The table below lists the maximum shift of a host atom and defect formation energy of 9 silicon vacancies, as I calculated them with PBE in the unnamed plane-wave code.

| crystal | crystal structure | defect | max. shift of a host atom (Å) | defect formation energy (eV) |
|---|---|---|---|---|
| Sr3CaSi8 | R32 | Si vacancy (site 2 of 2), cell of 23 atoms | 0.38 | 0.97 |
| Co2Ni2Si7Ge | Fmm2 | Si vacancy (site 3 of 5), cell of 23 atoms | 0.08 | 1.97 |
| Si3Sn | P-4m2 | Si vacancy (next to 2 Si and 2 Sn), cell of 31 atoms | 0.45 | 2.05 |
| TiSi2 | Fddd | Si vacancy, +2.4% biaxial strain in the (001) plane, cell of 35 atoms | 0.11 | 2.44 |
| Ru2SiGe | P2_1 | Si vacancy, cell of 31 atoms | 0.14 | 2.90 |
| VWMoSi6 | Fmm2 | Si vacancy (next to 1 Mo, 5 Si, 3 V and 1 W), cell of 26 atoms | 0.09 | 2.95 |
| VSiC2 | P3m1 | Si vacancy (site 1 of 2), cell of 31 atoms | 0.26 | 5.82 |
| SiC | R3m | Si vacancy (site 3 of 5), cell of 39 atoms | 0.31 | 6.29 |
| Si2GeN4 | Imma | Si vacancy (4-fold site), cell of 55 atoms | 0.26 | 9.99 |

In this table the largest maximum shift of a host atom belongs to the Si vacancy in Si3Sn, with 0.45 Å, and the smallest maximum shift of a host atom to the Si vacancy in Co2Ni2Si7Ge, with 0.08 Å. Sorting the crystals by defect formation energy does not bring their maximum shift of a host atom into any recognisable order.

The defects carry no charge, and each energy assumes that atoms are exchanged with the pure elements.